For 9 crystals of space group I4_1/amd, the table reports band gap, density and lattice parameter a as obtained from calculations with rev-vdW-DF2. These calculations were carried out in CP2K 2026.2. Unlike the other columns, the mean atomic mass comes from the formula alone.

| crystal | band gap (eV) | density (g/cm³) | mean atomic mass (u) | a (Å) |
|---|---|---|---|---|
| LiTlO2 | 0.33 | 8.140 | 61 | 4.65 |
| ZrHfN2 | 0.00 | 10.546 | 74 | 4.54 |
| TiNbN2 | 0.00 | 6.860 | 42 | 4.34 |
| LiScO2 | 3.87 | 3.426 | 21 | 4.20 |
| LiGaO2 | 2.99 | 5.011 | 27 | 4.10 |
| SnO2 | 0.97 | 5.780 | 50 | 4.06 |
| ZrO2 | 3.82 | 4.726 | 41 | 4.02 |
| HfO2 | 4.45 | 8.471 | 70 | 3.97 |
| TiO2 | 2.00 | 3.828 | 27 | 3.80 |

ZrHfN2 shows the highest density in the table, with 10.546 g/cm³. LiScO2 lies at the other end, with 3.426 g/cm³. In most cases, a higher mean atomic mass goes with a higher density. One exception concerns SnO2 and TiNbN2. Of the two, SnO2 has the higher mean atomic mass, at 50 u compared with 42 u. Its density of 5.780 g/cm³ is nevertheless lower than the 6.860 g/cm³ found for TiNbN2. Density equals mean atomic mass divided by volume per atom. For SnO2 the volume per atom is 14.432 Å³, compared with 10.213 Å³ for TiNbN2. This larger volume outweighs the heavier atoms of SnO2. SnO2 is therefore the less dense crystal. In the series TiO2 3.828 g/cm³, ZrO2 4.726 g/cm³, HfO2 8.471 g/cm³, one element moves down a group while the rest stays fixed. The density rises at every step.